# Results for sheets that contain bismuth, energy above the bulk and ionisation energy

The table below lists the energy above the bulk and ionisation energy of 11 sheets that contain bismuth, all calculated with PBE+D3(BJ) in GPAW.

```
crystal               form  energy above the bulk (J/m²)  ionisation energy (eV)
LiBiCl4           3 layers                          0.18                    7.42
YBiI6             2 layers                          0.21                    6.43
BiI3              4 layers                          0.22                    6.34
Bi4Se3S3      single layer                          0.37                    6.09
AgBiP2Se6         2 layers                          0.38                    5.43
Bi2Sb2Te3S3       2 layers                          0.39                    5.07
Bi4Se5S           2 layers                          0.40                    5.58
Bi4Te4SeS         2 layers                          0.43                    5.09
Bi2Sb4Te6Se3  single layer                          0.43                    5.06
Bi4Te5Se          2 layers                          0.44                    5.03
BiSb3Te5Se    single layer                          0.45                    4.96
```

Looking at the ionisation energy, the extremes are LiBiCl4 at 7.42 eV and BiSb3Te5Se at 4.96 eV. Crystals with a higher energy above the bulk tend to have a lower ionisation energy, though the trend is not strict. One pair that goes against the trend is Bi4Se5S and AgBiP2Se6. The energy above the bulk is 0.40 J/m² for Bi4Se5S and 0.38 J/m² for AgBiP2Se6, while the ionisation energy is 5.58 eV and 5.43 eV, so the ionisation energy of Bi4Se5S is higher despite its higher energy above the bulk. For the 5 crystals that contain tellurium, the mean ionisation energy is 5.04 eV. The rest of the table averages 6.21 eV.